The table below lists the lattice parameters a of 13 crystals of space group Pm-3m that contain nitrogen, as calculated with PBEsol in the unnamed code. Unlike the other columns, the mean atomic mass derives from the chemical formula alone.

| crystal | mean atomic mass (u) | a (Å) |
|---|---|---|
| ZnCr3N | 47.08 | 3.768 |
| Cr3CuN | 46.71 | 3.741 |
| ZrNb3N4 | 53.25 | 4.422 |
| Ni3AgN | 59.59 | 3.768 |
| TiMo3N4 | 48.97 | 4.271 |
| Cd4N | 92.73 | 4.577 |
| HfNb3N4 | 64.15 | 4.411 |
| Lu4PN3 | 96.61 | 4.916 |
| ZnNi3N | 51.09 | 3.710 |
| ScAl3N4 | 22.74 | 4.185 |
| Nb4CN3 | 53.21 | 4.398 |
| ScHf3N4 | 79.56 | 4.488 |
| ZrW3N4 | 87.35 | 4.362 |

The largest lattice parameter a in the table belongs to Lu4PN3 (4.916 Å). The smallest belongs to ZnNi3N (3.710 Å). The data indicate that lattice parameter a and mean atomic mass tend to increase together. A larger lattice parameter a is mostly accompanied by a higher mean atomic mass.

This does not hold for ScAl3N4 and ZnNi3N. The lattice parameter a is 4.185 Å for ScAl3N4 and 3.710 Å for ZnNi3N, whereas the mean atomic mass is 22.74 u for ScAl3N4 and 51.09 u for ZnNi3N, so that the mean atomic mass of ScAl3N4 is lower. The lattice parameter a is nearly the same for Nb4CN3 and ZrW3N4 (4.398 Å and 4.362 Å), but their mean atomic masses differ clearly, at 53.21 u and 87.35 u.